Using the unnamed code with PBE, we obtained the density and volume per atom of 12 crystals of the Cu3Au type that contain beryllium, listed below. Mean atomic masses are taken from the chemical formulas rather than from the calculations.

```
crystal	mean atomic mass (u)	density (g/cm³)	volume per atom (Å³)
BeC3	11.26	2.74	6.8
Be3S	14.77	2.34	10.5
Mg3Be	20.48	1.80	18.9
BeSi3	23.32	3.03	12.8
Be3Cd	34.86	5.01	11.6
CsBe3	39.99	2.67	24.9
BeGe3	56.73	5.55	17.0
BeSn3	91.29	6.37	23.8
BeOs3	144.93	17.98	13.4
BeIr3	146.42	18.04	13.5
BeTl3	155.54	9.90	26.1
BeBi3	158.99	9.51	27.8
```

The mean atomic mass and the density broadly rise together: where the mean atomic mass is higher, the density is mostly higher. An exception appears for Mg3Be and BeC3, where Mg3Be has the higher mean atomic mass (20.48 u against 11.26 u) but a lower density (1.80 g/cm³ against 2.74 g/cm³). The lower density of Mg3Be compared with BeC3 follows from its volume per atom of 18.9 Å³ against 6.8 Å³, which outweighs its heavier atoms. The series BeC3 2.74 g/cm³, BeSi3 3.03 g/cm³, BeGe3 5.55 g/cm³, BeSn3 6.37 g/cm³ shows a density that increases at every step down the group. Among these crystals, BeIr3 has the highest density (18.04 g/cm³) and Mg3Be the lowest (1.80 g/cm³).

The densities here may be slightly too low, since PBE usually gives volumes slightly larger than measured.